# Density, volume per atom and band gap of selected crystals that contain gallium

For 8 crystals that contain gallium I calculated density, volume per atom and band gap with r2SCAN. The runs were done in the unnamed code, and the results are in the table. The mean atomic mass is not a calculated result. It follows directly from the formula.

```
crystal,structure,density (g/cm³),volume per atom (Å³),mean atomic mass (u),band gap (eV)
Ga7In,I4/mmm,6.568,19.052,75,0.00
GaSb,wurtzite,5.517,28.819,96,0.40
Ga4SbAs3,Cm,5.357,24.233,78,0.18
Ga2In2AsP3,R3m,4.720,23.613,67,0.89
Ga3In5,Fmmm,6.992,23.253,98,0.00
MnGa4,Im-3m,6.497,17.066,67,0.00
AlGa,Cmcm,4.414,18.192,48,0.00
Ga2O3,C2/m,5.926,10.504,37,3.02
```

Mean atomic mass tends to follow volume per atom: the entries with a larger volume per atom mostly show a higher mean atomic mass. Compare Ga4SbAs3 with Ga3In5: volume per atom 24.233 Å³ against 23.253 Å³, so Ga4SbAs3 has the larger volume per atom. Its mean atomic mass, 78 u, is still lower than the 98 u of Ga3In5. With volume per atom at 23.613 Å³ and 23.253 Å³, Ga2In2AsP3 and Ga3In5 are almost equal there, yet their mean atomic mass differs: 67 u against 98 u.